Below are 18 point defects in crystals that contain nitrogen. For each one the change in volume per atom, distance to the site's neighbours and substitution energy were calculated with SevenNet-0, using SevenNet.

| crystal | crystal structure | defect | change in volume (%) | mean distance to neighbours (Å) | substitution energy (eV) |
|---|---|---|---|---|---|
| TaNbCN | Amm2 | Bi-doped, cell of 24 atoms | 4.6 | 2.480 | 6.0 |
| Si5GeN8 | R-3m | Sb-doped, cell of 56 atoms | 2.4 | 2.020 | 4.0 |
| ZrHfCN | P3m1 | Na-doped, cell of 36 atoms | 0.7 | 2.449 | 3.9 |
| Si2N2O | Cmc2_1 | Ga-doped, cell of 30 atoms | 2.6 | 1.879 | 3.3 |
| TaMoN2 | P-3m1 | Sn-doped, cell of 36 atoms | 1.4 | 2.310 | 3.3 |
| Si3Ge3N8 | P-6 | In-doped, cell of 28 atoms | 3.8 | 2.071 | 2.7 |
| WN | P6_3/mmc | Sb-doped, cell of 32 atoms | 2.4 | 2.464 | 2.7 |
| Hf3Ti2N5 | C2/m | P-doped, cell of 30 atoms | 2.9 | 2.382 | 2.6 |
| GaAlN2 | Pmc2_1 | Mg-doped, cell of 32 atoms | 1.6 | 2.046 | 2.2 |
| TiN | rock salt | Ce-doped, cell of 32 atoms | 3.5 | 2.284 | 2.0 |
| ScIn3N4 | P-43m | As-doped, cell of 32 atoms | 3.7 | 2.570 | 1.5 |
| Al2In2PN3 | Pmm2 | Zn-doped, cell of 32 atoms | 0.4 | 2.105 | 1.4 |
| Zr2CN | R-3m | Nb-doped, cell of 28 atoms | -0.9 | 2.312 | 1.0 |
| Nb2MoN3 | P-6m2 | Ta-doped, cell of 24 atoms | -0.1 | 2.225 | -0.1 |
| AlGa5N6 | Cm | Si-doped, cell of 48 atoms | -0.6 | 1.791 | -1.2 |
| Al2GaInN4 | P-42m | Ti-doped, cell of 32 atoms | 0.7 | 1.963 | -2.1 |
| Sc2Al3GaN6 | Amm2 | O-doped, cell of 24 atoms | 0.1 | 2.200 | -2.3 |
| La2PN | R-3m | O-doped, +1% biaxial strain in the (0001) plane, cell of 28 atoms | -0.1 | 2.786 | -3.2 |

Sort the crystals by change in volume per atom. The substitution energy then mostly grows as well. So a larger change in volume per atom tends to mean a higher substitution energy. As-doped ScIn3N4 has a larger change in volume per atom than Na-doped ZrHfCN (3.7 % against 0.7 %). Yet its substitution energy is lower: 1.5 eV against 3.9 eV.

The defect energies are for neutral defects. Atoms that are added or removed are exchanged with the pure elements.